Below are the basal-plane Drude plasma energy, c-axis phonon-limited resistivity at 300 K, basal-plane product of resistivity and mean free path and lattice parameter a for 6 crystals of space group P6/mmm that contain gold. All values are my own calculations, done with PBEsol in the unnamed plane-wave code.

```
crystal   basal-plane Drude plasma energy (eV)  c-axis phonon-limited resistivity at 300 K (μΩ cm)  basal-plane product of resistivity and mean free path (×10⁻¹⁶ Ω m²)  a (Å)
Ni3AuSn2                                   3.6                                                 6.1                                                                20.67  5.199
BaAu5                                      4.0                                                12.6                                                                19.48  5.716
In2Ni3Au                                   4.3                                                12.7                                                                11.50  5.107
CsAu2                                      4.7                                               285.0                                                                20.87  4.628
KAu2                                       5.3                                               120.4                                                                17.59  4.599
NaAu2                                      6.5                                                 2.3                                                                13.51  4.815
```

On the whole, the lattice parameter a is smaller where the basal-plane Drude plasma energy is higher. I note BaAu5 against Ni3AuSn2 as an exception: the basal-plane Drude plasma energy is 4.0 eV vs. 3.6 eV, so the basal-plane Drude plasma energy of BaAu5 is higher, while its lattice parameter a, 5.716 Å, is larger than the 5.199 Å I get for Ni3AuSn2.